The table gives calculated minimum direct gaps for 7 crystals that contain zirconium. The calculations were done in ABINIT at the PBE level. The structures we used were relaxed beforehand with a different method, LDA. The mean atomic mass column is simply worked out from each formula.

| crystal | minimum direct gap (eV) | mean atomic mass (u) |
|---|---|---|
| ZrO2 (fluorite) | 3.92 | 41.07 |
| ZrO2 (P2_1/c) | 3.75 | 41.07 |
| ZrHfSi2O8 (I-4m2) | 5.35 | 37.82 |
| ZrHfO4 (Pc) | 3.97 | 55.62 |
| Zr5SiN8 (I-4) | 1.62 | 42.59 |
| ZrSi7C8 (P3m1) | 1.12 | 23.99 |
| ZrO2 (P4_2/nmc) | 4.17 | 41.07 |

Knowing the mean atomic mass of a crystal in this table does not tell us much about its minimum direct gap. We split the table into the 3 crystals that contain silicon and the others. The mean minimum direct gap is 2.70 eV for the first group and 3.95 eV for the second. The minimum direct gap ranges from 1.12 eV for ZrSi7C8 up to 5.35 eV for ZrHfSi2O8.